For 9 crystals of space group Ima2, the volume per atom and net spin moment per atom were calculated with PBE in VASP 6.6.1, and the table gathers the results. The mean atomic mass is not a calculated result. It follows directly from the chemical formula.

| crystal | mean atomic mass (u) | volume per atom (Å³) | net moment per atom (μB) |
|---|---|---|---|
| MnRhGe | 76.8 | 14.78 | 1.3 |
| VRuGe | 74.9 | 14.41 | 0.2 |
| Zr3FeRu2As3 | 84.0 | 16.38 | 0.2 |
| V3Mn3Si2Ge | 49.6 | 12.70 | 0.0 |
| TaMnSi | 88.0 | 13.74 | 0.0 |
| Nb2VRe3Ge3 | 112.6 | 15.62 | 0.0 |
| ZrTi2Co3P3 | 50.7 | 12.87 | 0.0 |
| Ti3Fe2RuGe3 | 63.8 | 14.10 | 0.0 |
| MnCrGe | 59.9 | 13.49 | 0.2 |

- Crystals with a higher mean atomic mass tend to have a larger volume per atom as well.
- One pair that goes against it is TaMnSi and MnRhGe. Although TaMnSi has the higher mean atomic mass, 88.0 u compared with 76.8 u, its volume per atom of 13.74 Å³ is smaller than the 14.78 Å³ of MnRhGe.
- A mean volume per atom of 14.96 Å³ for the 3 crystals that contain ruthenium stands against 13.87 Å³ for all the others.
- At the top stands Zr3FeRu2As3, whose volume per atom of 16.38 Å³ is the largest in the table. At the other end lies V3Mn3Si2Ge, at 12.70 Å³.